Computed values of densities for crystals that contain hafnium

For 9 crystals that contain hafnium, the densities were calculated with PBEsol+D3(BJ) using the unnamed code. The results are collected in the following table. The mean atomic mass is derived from the formula alone and does not come from the calculations.

<table>
<tr><th>crystal</th><th>mean atomic mass (u)</th><th>density (g/cm³)</th></tr>
<tr><td>HfH3 (Cu3Au type)</td><td>45</td><td>10.9</td></tr>
<tr><td>HfPd (CsCl type)</td><td>142</td><td>13.7</td></tr>
<tr><td>HfO2 (P4_2/mnm)</td><td>70</td><td>9.4</td></tr>
<tr><td>HfH3 (I4/mmm)</td><td>45</td><td>11.4</td></tr>
<tr><td>HfN (rock salt)</td><td>96</td><td>14.3</td></tr>
<tr><td>HfC (rock salt)</td><td>95</td><td>13.2</td></tr>
<tr><td>HfB2 (P6/mmm)</td><td>67</td><td>11.6</td></tr>
<tr><td>HfS2 (CdI2 type)</td><td>81</td><td>6.6</td></tr>
<tr><td>HfN (NiAs type)</td><td>96</td><td>14.3</td></tr>
</table>

On the whole, the density is higher where the mean atomic mass is higher, though the tendency is not strict. HfS2 and HfH3 (I4/mmm) run against this tendency. HfS2 has the higher mean atomic mass of the two (81 u against 45 u), yet its density is lower (6.6 g/cm³ against 11.4 g/cm³). The volume per atom of HfS2 is 20.26 Å³, whereas that of HfH3 (I4/mmm) is 6.62 Å³. This difference accounts for HfS2 being the less dense crystal, even though its atoms are heavier.